# Results for point defects in crystals that contain yttrium: change in volume per atom and distance to the site's neighbours

Listed below are 8 point defects in crystals that contain yttrium with their change in volume per atom and distance to the site's neighbours. All values were computed with PBE using SIESTA 5.4.2.

| crystal | crystal structure | defect | change in volume (%) | mean distance to neighbours (Å) |
|---|---|---|---|---|
| Y2MgGe2 | P4/mbm | 12.5% Si | -0.5 | 2.50 |
| La3YO6 | Cm | 16.7% N | 1.3 | 2.39 |
| LaY2 | P-6m2 | 6.25% Ca | 0.7 | 3.64 |
| YSc4N5 | Immm | 25% Ti | -4.1 | 2.20 |
| LaYAl4 | F-43m | Zr-doped, cell of 24 atoms | -3.1 | 3.27 |
| Y2O3 | R-3c | La-doped, cell of 30 atoms | 1.5 | 2.45 |
| Ca2Y2As2C | P-6m2 | 25% Se | 0.1 | 3.04 |
| NaYF4 | R-3m | 25% O | 2.2 | 2.62 |

The change in volume per atom ranges from -4.1 % for YSc4N5 with 25% Ti to 2.2 % for NaYF4 with 25% O. The data give no clear trend of change in volume per atom with distance to the site's neighbours.